Calculated maximum atomic spin moment and maximum gap near the Fermi level of point defects in crystals that contain oxygen

Quantum ESPRESSO calculations at the AM05 level were carried out for 10 point defects in crystals that contain oxygen, and the resulting maximum atomic spin moment and maximum gap near the Fermi level are tabulated below. Prior to these calculations, all structures were relaxed using r2SCAN.

\begin{tabular}{lrrrr}
\hline
crystal & crystal structure & defect & max. spin moment of an atom (μB) & max. gap near the Fermi level (eV) \\
\hline
SrWO4 & I4\_1/a & 12.5\% N & 0.5 & 3.0 \\
Li2CrO4 & Cmcm & 25\% V & 0.2 & 2.4 \\
ScVO4 & I4\_1/a & 25\% Pb & 0.2 & 2.2 \\
Na3BiO4 & P2/c & Sn-doped, cell of 32 atoms & 0.4 & 1.7 \\
ZrHfTiGeO8 & I-4 & Cu interstitial, cell of 25 atoms & 0.5 & 1.6 \\
HfVO4 & Pmn2\_1 & V-on-Hf antisite, cell of 24 atoms & 0.9 & 1.2 \\
BiSbO4 & Cmmm & Cl-doped, cell of 24 atoms & 0.1 & 1.1 \\
Bi2SeO2 & I4/mmm & Li-doped, cell of 25 atoms & 0.0 & 1.0 \\
KTaO3 & cubic perovskite & 16.7\% N & 0.6 & 0.8 \\
PbTiO3 & P4mm & 25\% In & 0.2 & 0.8 \\
\hline
\end{tabular}

The maximum atomic spin moment and the maximum gap near the Fermi level do not appear to be related in any clear way here. The largest maximum atomic spin moment in the table is found for the V-on-Hf antisite in HfVO4 (0.9 μB), the smallest for Li-doped Bi2SeO2 (0.0 μB).